**Table of lattice parameter a and basal-plane Drude plasma energy for crystals of space group P4mm**

Each row holds one of 17 crystals of space group P4mm. The columns give the lattice parameter a and basal-plane Drude plasma energy, calculated with PBEsol in the unnamed code.

```
crystal      a (Å)  basal-plane Drude plasma energy (eV)
TaAl3Cu2    2.7636                                 6.027
VIrRuGe     2.8414                                 5.833
TiAlNiAg    2.8658                                 5.754
TaAlNiIr    2.8536                                 5.620
TaAl3Ag2    2.8059                                 5.541
TaAlCoCu    2.8093                                 5.229
TiAlAg2     2.8719                                 4.851
Ti2Mo2SiGe  3.6375                                 4.843
TaAlNiRu    2.9919                                 4.746
NbAlRhMo    3.1645                                 4.591
Al3CoNiRu   2.9244                                 4.365
TaV2MoGe2   3.5496                                 4.067
ZrTaV2Ge2   3.6177                                 3.953
TiCuIrW     3.1350                                 3.803
Ni2Ru2SiGe  3.5006                                 3.574
TiTaAlW     3.2612                                 3.122
TiAlCoIr    2.9638                                 3.085
```

A higher basal-plane Drude plasma energy tends to go with a smaller lattice parameter a. The rule does not hold for every pair. Ti2Mo2SiGe and TiAlCoIr go against this tendency. Ti2Mo2SiGe has the higher basal-plane Drude plasma energy of the two (4.843 eV against 3.085 eV). Yet its lattice parameter a is larger (3.6375 Å against 2.9638 Å). TiAlAg2 and Ti2Mo2SiGe have nearly the same basal-plane Drude plasma energy, at 4.851 eV and 4.843 eV. Their values of the lattice parameter a differ clearly, at 2.8719 Å and 3.6375 Å. TaAl3Cu2 has the highest basal-plane Drude plasma energy, with 6.027 eV. TiAlCoIr has the lowest, with 3.085 eV. Not every crystal listed here is known to be synthesizable. Some exist only as calculated structures.